**The band gaps of crystals of three elements**

The band gaps of 12 crystals of three elements are listed below. They were computed with VASP 6.6.1, using HSE03. The geometry of each crystal was relaxed beforehand, using PBE. The mean atomic mass depends only on the formula, not on the calculations.

```
crystal                    band gap (eV)  mean atomic mass (u)
Ga2SbAs (P-4m2)                     0.24                 84.03
YScN2 (P4/mmm)                      0.81                 40.47
HfTiO4 (I-4m2)                      3.38                 48.39
SiGe3O8 (P2/m)                      3.48                 31.16
Si3Ge3N8 (R-3m)                     2.65                 29.59
MgSiP2 (Pna2_1)                     2.38                 28.58
GaAlN2 (R-3m)                       3.22                 31.18
Sc2CdS4 (I-4)                       3.24                 47.22
AlSbO4 (P6_3mc)                     4.09                 35.46
SrTiO3 (cubic perovskite)           2.93                 36.70
HfTiO4 (Pc)                         4.23                 48.39
Sc5AlN6 (P31m)                      1.61                 27.98
```

The band gap of HfTiO4 (Pc) is 4.23 eV, the largest in the table. The band gap of Ga2SbAs is 0.24 eV, the smallest. The data give no clear trend between the band gap and the mean atomic mass. If only the 5 crystals that contain oxygen are counted, the mean band gap is 3.62 eV. The other crystals give a mean of 2.02 eV.